Calculated minimum direct gap, electron affinity and ionisation energy of films that contain sulfur

For 15 films that contain sulfur, the minimum direct gap, electron affinity and ionisation energy were calculated with SCAN, using VASP, and are summarised in the table. Prior to these calculations, the structures had been relaxed with r2SCAN.

```
crystal         crystal structure    film  minimum direct gap (eV)  electron affinity (eV)  ionisation energy (eV)
SrS(110)                rock salt  16.9 Å                    2.526                    1.80                   4.288
RbKS3(100)                 Cmc2_1  14.7 Å                    1.698                    3.12                   4.823
KYS2(11-20)                  R-3m   8.1 Å                    2.903                    2.01                   4.912
YbS(001)                rock salt  14.1 Å                    2.276                    2.96                   5.237
TlS(101)                   I4/mcm   7.7 Å                    1.617                    3.76                   5.257
Cd2HgTe2S(010)               Imm2   8.9 Å                    1.089                    4.26                   5.348
Zn2TeS(11-20)                 R3m   6.1 Å                    2.272                    3.58                   5.742
CdHgS2(11-20)                 R3m   6.2 Å                    1.531                    4.42                   5.953
ZrHfS4(100)                 I-4m2   7.6 Å                    1.552                    4.92                   5.988
Cd2HgS3(11-20)               P3m1   6.2 Å                    1.667                    4.32                   5.989
InAgS2(010)                Pna2_1  16.3 Å                    1.265                    4.75                   6.020
AgGaS2(110)                 I-42d   6.1 Å                    2.330                    3.87                   6.195
CdS(110)              zinc blende  10.3 Å                    1.927                    4.31                   6.233
MgCd2S3(010)                 Imm2  18.4 Å                    2.330                    4.23                   6.562
Zr2HfS6(10-10)              P-3m1   8.1 Å                    1.605                    5.21                   6.771
```

On the whole, the electron affinity is smaller where the minimum direct gap is larger, although the tendency is not strict. One departure from this is found for MgCd2S3(010) compared with RbKS3(100). The minimum direct gap is larger for MgCd2S3(010) (2.330 eV against 1.698 eV), but the electron affinity is larger (4.23 eV against 3.12 eV). Nearly equal values of the minimum direct gap are found for TlS(101) and Zr2HfS6(10-10) (1.617 eV, 1.605 eV), but the electron affinity is clearly different (3.76 eV against 5.21 eV). At the ends of the range of the minimum direct gap stand KYS2(11-20) (2.903 eV) and Cd2HgTe2S(010) (1.089 eV).